# Films with (100) faces: work function, surface energy and mean nearest-neighbour distance

Listed here are 9 films with (100) faces with their work function, surface energy and mean nearest-neighbour distance. I obtained every value from PBE calculations run in the unnamed plane-wave code.

| crystal | crystal structure | film | work function (eV) | surface energy (J/m²) | mean nearest-neighbour distance (Å) |
|---|---|---|---|---|---|
| CoIrSi2(100) | P2_1 | 9.2 Å | 4.79 | 2.1 | 2.32 |
| Cu2GeSe3(100) | Imm2 | 10.1 Å | 4.96 | 0.3 | 2.39 |
| LuNi2Ge2(100) | I4/mmm | 6.0 Å | 4.34 | 1.5 | 2.44 |
| PdPtGe2(100) | Pmn2_1 | 5.5 Å | 4.53 | 1.1 | 2.49 |
| VWMoSi6(100) | Fmm2 | 9.1 Å | 4.20 | 2.2 | 2.54 |
| LaGa2Ni(100) | Cmmm | 8.5 Å | 3.69 | 1.1 | 2.59 |
| La2AlGa3Ni2(100) | Cmmm | 6.4 Å | 3.64 | 1.2 | 2.60 |
| Li2Mg(100) | Cmcm | 4.9 Å | 2.76 | 0.5 | 3.01 |
| MgIn3(100) | I4/mmm | 11.5 Å | 3.97 | 0.4 | 3.25 |

I find the largest value of work function for Cu2GeSe3(100), 4.96 eV, and the smallest for Li2Mg(100), 2.76 eV. As a rule, a larger mean nearest-neighbour distance goes with a smaller work function here, with some exceptions. MgIn3(100) goes against this. Its mean nearest-neighbour distance is larger than that of La2AlGa3Ni2(100) (3.25 Å against 2.60 Å), yet its work function is larger (3.97 eV against 3.64 eV).